### Survey of band gap, volume per atom and density across crystals of 5 elements

Listed below are the band gap, volume per atom and density of 8 crystals of 5 elements, as obtained from calculations at the r2SCAN level with VASP. The mean atomic mass given in the table is not a calculated quantity. It follows directly from the chemical formula.

| crystal | structure | mean atomic mass (u) | band gap (eV) | volume per atom (Å³) | density (g/cm³) |
|---|---|---|---|---|---|
| InCdAgSiSe4 | I-4 | 84.88 | 0.55 | 28.8 | 4.889 |
| MgCdHg2SeS3 | Pm | 89.13 | 0.65 | 25.9 | 5.717 |
| ZnCuAgSnTe4 | I-4 | 108.24 | 0.00 | 30.4 | 5.922 |
| SrCaHfNbO6 | F-43m | 49.51 | 0.00 | 13.3 | 6.178 |
| Cu2HgPbSeS3 | P1 | 88.75 | 0.00 | 23.0 | 6.411 |
| BaNaHfBiO6 | P4/nmm | 64.38 | 2.01 | 14.3 | 7.501 |
| SrNbTlWO6 | F-43m | 66.47 | 0.00 | 13.0 | 8.508 |
| TiNbAl2W2C2 | P3m1 | 73.30 | 0.00 | 13.6 | 8.955 |

An inverse relation between density and volume per atom is apparent. Crystals whose density is higher generally have a smaller volume per atom, though not in every case. One departure from the trend concerns BaNaHfBiO6 and SrCaHfNbO6. With 7.501 g/cm³ against 6.178 g/cm³, BaNaHfBiO6 has the higher density, but its volume per atom (14.3 Å³) is larger than that of SrCaHfNbO6 (13.3 Å³). The higher density of BaNaHfBiO6 despite its larger volume per atom is explained by its heavier atoms: the mean atomic mass is 64.38 u, compared with 49.51 u for SrCaHfNbO6.